The table lists the densities of states near the Fermi level of 10 crystals of space group P3m1, calculated with LDA in VASP 6.6.1. The structures come from a prior relaxation with PBEsol. The formula alone fixes the mean atomic mass, so it is not a calculated result.

```
crystal,DOS within 0.2 eV of the Fermi level (states/eV per atom),mean atomic mass (u)
Si2GeSn,0.124,61.9
Si3Ge2C,0.139,40.3
AgInTe2,0.191,119.5
Ge3C,0.198,57.5
MoSi3C4,0.258,28.5
PtTeSe,0.338,133.9
ZrTiNbN3,0.397,45.7
MoGeC2,0.425,48.2
MnFeCo4Ni2,1.301,58.0
Hf3Ta2,1.378,179.5
```

The density of states near the Fermi level peaks at 1.378 states/eV per atom for Hf3Ta2 and bottoms out at 0.124 states/eV per atom for Si2GeSn. Sorting by the density of states near the Fermi level leaves the mean atomic mass without any clear pattern. The mean density of states near the Fermi level is 0.174 states/eV per atom for the 3 crystals that contain silicon and 0.604 states/eV per atom for all others.